The following table presents the band gap, ionisation energy and electron affinity of 18 films with (010) faces, as calculated with PBEsol using SIESTA. Prior to these calculations, the structures were relaxed with PBE.

```
crystal,crystal structure,film,band gap (eV),ionisation energy (eV),electron affinity (eV)
Lu2YN3(010),Immm,4.8 Å,0.4,2.698,2.310
HfTiS4(010),Pc,11.9 Å,0.4,5.780,5.363
AlGa5P6(010),Cm,5.8 Å,0.4,5.413,4.977
In2O3(010),Pbcn,5.6 Å,0.6,6.194,5.642
Si6GeC(010),Cm,3.7 Å,0.7,4.930,4.279
Ca4TeCI2(010),C2/m,10.4 Å,0.7,2.474,1.758
Mg3CdO4(010),C2/m,7.7 Å,0.8,4.353,3.581
YSc2AlN4(010),C2/m,8.0 Å,0.9,3.157,2.266
SiGeSn(010),Cm,"8.4 Å, H-capped",1.2,4.591,3.393
AlIn4SbP4(010),Cm,8.4 Å,1.3,5.095,3.828
GeSnO4(010),P2_1/c,9.4 Å,1.3,7.836,6.561
Sc2GaN3(010),Immm,4.5 Å,1.3,3.963,2.688
ZrTiS4(010),P2_1/m,3.7 Å,1.4,6.165,4.801
Ta2O5(010),Pmmn,6.6 Å,1.7,5.511,3.808
Ga2S3(010),Cc,9.8 Å,1.8,6.092,4.279
Sr2ZnWO6(010),P2_1/c,11.4 Å,2.0,5.425,3.397
TaNbO5(010),Cm,5.8 Å,2.3,6.072,3.741
TiO2(010),Pbca,4.6 Å,3.3,7.972,4.648
```

The table shows a tendency for the electron affinity to increase along with the ionisation energy, such that crystals with a higher ionisation energy mostly have a larger electron affinity. One deviation concerns TaNbO5(010) and AlGa5P6(010). The ionisation energy is higher for TaNbO5(010), at 6.072 eV against 5.413 eV, but the electron affinity of TaNbO5(010), 3.741 eV, is smaller than that of AlGa5P6(010), 4.977 eV. Another exception concerns Sr2ZnWO6(010), whose ionisation energy of 5.425 eV is higher than the 4.930 eV of Si6GeC(010), while its electron affinity of 3.397 eV is nonetheless smaller than the 4.279 eV of Si6GeC(010). The 3 crystals that contain nitrogen have a mean electron affinity of 2.421 eV, while the remaining crystals have a mean of 4.270 eV. The values of the electron affinity span the interval between 1.758 eV, found for Ca4TeCI2(010), and 6.561 eV, found for GeSnO4(010).